The table below gives mean nearest-neighbour distance and minimum direct gap for 14 crystals of space group P-3m1, all calculated with SCAN using GPAW.

| crystal | mean nearest-neighbour distance (Å) | minimum direct gap (eV) |
|---|---|---|
| Sc2AlN3 | 2.1601 | 2.351 |
| CaZn2P2 | 2.5168 | 1.393 |
| Sc2InN3 | 2.2570 | 2.531 |
| Cs2PtC2 | 2.2246 | 1.376 |
| CaMg2As2 | 2.7276 | 2.299 |
| SrMg2As2 | 2.7790 | 2.186 |
| CsTlI2 | 3.6239 | 3.315 |
| Mg2CdAs2 | 2.6866 | 0.821 |
| BaMg2As2 | 2.8299 | 1.935 |
| Sc2GaN3 | 2.1914 | 2.479 |
| Lu2O3 | 2.2116 | 4.422 |
| CsTlBr2 | 3.4262 | 3.595 |
| SiGe | 2.3937 | 0.342 |
| La2O3 | 2.4373 | 4.346 |

In this set, mean nearest-neighbour distance and minimum direct gap do not seem to be related in any clear way.